Calculated values of defect formation energy and maximum shift of a host atom follow for 15 point defects in crystals that contain aluminium. Method: PET-OMat-S. Program: UPET 0.3.1.

```
crystal	crystal structure	defect	defect formation energy (eV)	max. shift of a host atom (Å)
Al2Cu	Cmmm	Al-on-Cu antisite, cell of 36 atoms	0.351	0.168
AlRh	CsCl type	Al-on-Rh antisite, cell of 32 atoms	4.857	0.061
AlGaPN	R3m	Ga-on-P antisite, cell of 28 atoms	2.272	0.239
AlGaIn2O6	R3	Li interstitial, cell of 41 atoms	0.099	0.354
Al2InSb3	I-4m2	H interstitial, cell of 31 atoms	1.019	0.494
Al8Cu3Pt	C222	Al vacancy (next to 11 Al, 2 Cu and 2 Pt), cell of 35 atoms	1.014	0.276
Al8Cu3Rh	C2	Cu vacancy (next to 8 Al and 2 Cu), cell of 35 atoms	0.769	0.103
AlN	wurtzite	H interstitial, cell of 37 atoms	2.814	0.049
AlCu3	Cu3Au type	Cu-on-Al antisite, cell of 32 atoms	-0.039	0.010
Al5Ni2	C2/m	Al-on-Ni antisite, cell of 28 atoms	2.165	0.206
Al2GaAs3	Cm	As vacancy (site 3 of 6), cell of 35 atoms	3.370	0.285
YAlO3	R3	Li interstitial, cell of 41 atoms	-0.796	0.139
Al5In3P8	Cm	Al-on-P antisite (site 7 of 8), cell of 32 atoms	3.459	0.194
Al3GaO6	R3	Ga-on-Al antisite (site 2 of 3), cell of 40 atoms	3.119	0.073
Ti4AlMo2Sn	R-3m	Ti-on-Sn antisite, cell of 32 atoms	0.900	0.076
```

No clear pattern links the maximum shift of a host atom to the defect formation energy among these crystals. The H interstitial in Al2InSb3 and the Al vacancy in Al8Cu3Pt have nearly the same defect formation energy (1.019 eV and 1.014 eV) but clearly different maximum shift of a host atom: 0.494 Å against 0.276 Å. The H interstitial in Al2InSb3 has the largest maximum shift of a host atom in the table, at 0.494 Å, and the Cu-on-Al antisite in AlCu3 the smallest, at 0.010 Å.